# Calculated minimum direct gap and mean nearest-neighbour distance for films with (11-20) faces that contain sulfur

6 films with (11-20) faces that contain sulfur with their minimum direct gap and mean nearest-neighbour distance, calculated with r2SCAN+rVV10 in the unnamed code.

| crystal | crystal structure | film | minimum direct gap (eV) | mean nearest-neighbour distance (Å) |
|---|---|---|---|---|
| SnPbSeS(11-20) | R3m | 8.5 Å | 1.3 | 2.686 |
| CdPbSeS(11-20) | R3m | 10.4 Å | 2.1 | 2.608 |
| CdS(11-20) | wurtzite | 10.3 Å | 2.2 | 2.492 |
| MgCdS2(11-20) | P3m1 | 12.2 Å | 2.8 | 2.434 |
| Zn4TeSe2S(11-20) | P3m1 | 10.0 Å | 2.2 | 2.384 |
| ZnS(11-20) | wurtzite | 7.7 Å | 3.2 | 2.266 |

- SnPbSeS(11-20) tops the table in mean nearest-neighbour distance with 2.686 Å, and ZnS(11-20) comes last with 2.266 Å.
- Minimum direct gap tends to fall as mean nearest-neighbour distance rises in this table.
- Against the trend, MgCdS2(11-20) has a larger mean nearest-neighbour distance than Zn4TeSe2S(11-20), 2.434 Å against 2.384 Å, while its minimum direct gap of 2.8 eV is larger than the 2.2 eV of Zn4TeSe2S(11-20).